The table below lists the surface energy relative to the bulk and H2, ionisation energy and band gap of 7 films that contain germanium, which I calculated with LDA in CP2K.

```
crystal	crystal structure	film	surface energy against bulk and H2 (J/m²)	ionisation energy (eV)	band gap (eV)
SiGe4(100)	C2/m	5.7 Å, H-capped	0.2	4.771	1.69
SiGe5(100)	Imm2	4.0 Å, H-capped	0.1	4.643	2.15
Si3Ge(100)	Fmm2	9.7 Å, H-capped	0.1	4.507	0.98
SiGe2Sn(110)	I-42d	4.2 Å, H-capped	0.1	4.811	2.06
Si2Ge3Sn(010)	Imm2	12.0 Å, H-capped	0.1	4.016	0.63
GeSn(100)	Pmma	4.3 Å, H-capped	0.2	4.744	1.58
SiGe(110)	zinc blende	9.8 Å, H-capped	0.1	4.306	1.05
```

SiGe2Sn(110) has the highest ionisation energy in the table, at 4.811 eV, while the lowest ionisation energy, 4.016 eV, belongs to Si2Ge3Sn(010). In general, the band gap is larger where the ionisation energy is higher, though not in every case. The tendency does not hold for SiGe4(100) and SiGe5(100). The ionisation energy of SiGe4(100) is higher (4.771 eV, against 4.643 eV for SiGe5(100)). Its band gap is smaller (1.69 eV, against 2.15 eV).